Below are the defect formation energy and gap between filled and empty levels of 13 point defects in crystals that contain silicon. The values are results of PBEsol calculations carried out with VASP 6.6.1.

\begin{tabular}{lrrrr}
\hline
crystal & crystal structure & defect & defect formation energy (eV) & gap between filled and empty levels (eV) \\
\hline
TiPtSi & Pnma & Pt-on-Si antisite, cell of 24 atoms & 2.12 & 0.000 \\
SiGe4Sn & C2 & Li interstitial, cell of 25 atoms & 0.02 & 0.000 \\
Si5Ge6Sn & Cm & Si vacancy (site 4 of 5), cell of 35 atoms & 2.53 & 0.000 \\
CoSi & P2\_13 & H interstitial, cell of 33 atoms & 0.71 & 0.000 \\
Na4SiO4 & P-1 & Na vacancy (site 1 of 4), cell of 35 atoms & 3.65 & 0.000 \\
ZrBeSi & Cmcm & Be-on-Si antisite, +0.75\% biaxial strain in the (10-10) plane, cell of 24 atoms & 1.58 & 0.000 \\
ZrSiTe & P4/nmm & B interstitial, cell of 25 atoms & 2.17 & 0.000 \\
Si5GeN8 & Pm & H interstitial, cell of 29 atoms & 2.88 & 0.040 \\
Si4Ge5Sn & I-4m2 & Sn-on-Si antisite (site 1 of 2), cell of 30 atoms & 0.18 & 0.093 \\
SiGe & Pmma & Ge-on-Si antisite, −1.2\% biaxial strain in the (100) plane, cell of 32 atoms & -0.01 & 0.232 \\
Zn2SiO4 & I-42d & O vacancy, cell of 27 atoms & 5.00 & 2.795 \\
LuYSi2O7 & C2 & O interstitial, cell of 34 atoms & 1.34 & 4.307 \\
SiGeO4 & C222\_1 & O vacancy (site 2 of 2), cell of 23 atoms & 4.03 & 4.535 \\
\hline
\end{tabular}

Comparing the gap between filled and empty levels with the defect formation energy for these crystals gives no clear relation. With 5.00 eV, the O vacancy in Zn2SiO4 has the highest defect formation energy in the table, while the Ge-on-Si antisite in SiGe has the lowest, -0.01 eV.

All defects are taken as neutral. Their energies refer to atoms exchanged with the pure elements.